### Calculated band gap, ionisation energy and electron affinity for films with (010) faces

I used VASP with PBE+D3(BJ) to calculate the band gap, ionisation energy and electron affinity of the 6 films with (010) faces in this table. I did not relax the structures with the method used for these numbers. They were relaxed with PBE first.

```json
[
  {"crystal": "In3AsP2(010)", "crystal structure": "Imm2", "film": "19.2 Å", "band gap (eV)": 0.57, "ionisation energy (eV)": 5.0, "electron affinity (eV)": 4.4},
  {"crystal": "Zn3TeSeS(010)", "crystal structure": "Cm", "film": "6.1 Å", "band gap (eV)": 1.99, "ionisation energy (eV)": 5.6, "electron affinity (eV)": 3.6},
  {"crystal": "SrMgF4(010)", "crystal structure": "Cmc2_1", "film": "22.1 Å", "band gap (eV)": 6.31, "ionisation energy (eV)": 7.9, "electron affinity (eV)": 1.6},
  {"crystal": "Si2GeSn3(010)", "crystal structure": "Imm2", "film": "8.6 Å, H-capped", "band gap (eV)": 0.18, "ionisation energy (eV)": 4.2, "electron affinity (eV)": 4.1},
  {"crystal": "Al2InP2N(010)", "crystal structure": "–", "film": "12 Å, N at the surface", "band gap (eV)": 0.54, "ionisation energy (eV)": 4.8, "electron affinity (eV)": 4.3},
  {"crystal": "Sn3PbO8(010)", "crystal structure": "Cmmm", "film": "6.9 Å", "band gap (eV)": 0.56, "ionisation energy (eV)": 7.6, "electron affinity (eV)": 7.0}
]
```

As a rule in this table, a larger band gap goes together with a higher ionisation energy. In3AsP2(010) and Sn3PbO8(010) go against this. In3AsP2(010) has the larger band gap of the two, 0.57 eV compared with 0.56 eV, but its ionisation energy, 5.0 eV, is lower than the 7.6 eV of Sn3PbO8(010). SrMgF4(010) has the largest band gap in the table, 6.31 eV, and Si2GeSn3(010) has the smallest band gap, 0.18 eV.